We calculated band gap, effective hole mass and effective electron mass for 6 crystals that contain oxygen with PBE+rVV10L, running VASP. The values follow. The structures used here had been relaxed with r2SCAN. Unlike the other columns, mean atomic mass is taken from the formula, not calculated.

```
crystal    structure  band gap (eV)  hole mass (mₑ)  electron mass (mₑ)  mean atomic mass (u)
Mg5ZnO6        P-6m2            2.6             2.8               0.349                  23.6
Ca5ZnO6        P-6m2            2.3             3.6               0.464                  30.1
MgZnO2          R-3m            2.2             1.2               0.280                  30.4
ZnGeO2          R-3m            0.4             0.6               0.161                  42.5
Ca2ZrHfO6      Fm-3m            3.5             1.3               0.513                  44.6
Sr2ZrHfO6      Fm-3m            3.5             1.2               0.491                  54.1
```

Band gap and effective electron mass tend to rise together in this table. Mg5ZnO6 and Ca5ZnO6 go against this tendency. The band gap of Mg5ZnO6 is 2.6 eV and that of Ca5ZnO6 is 2.3 eV, but the effective electron mass of Mg5ZnO6, 0.349 mₑ, is smaller than that of Ca5ZnO6, 0.464 mₑ. Effective electron mass ranges from 0.161 mₑ for ZnGeO2 to 0.513 mₑ for Ca2ZrHfO6.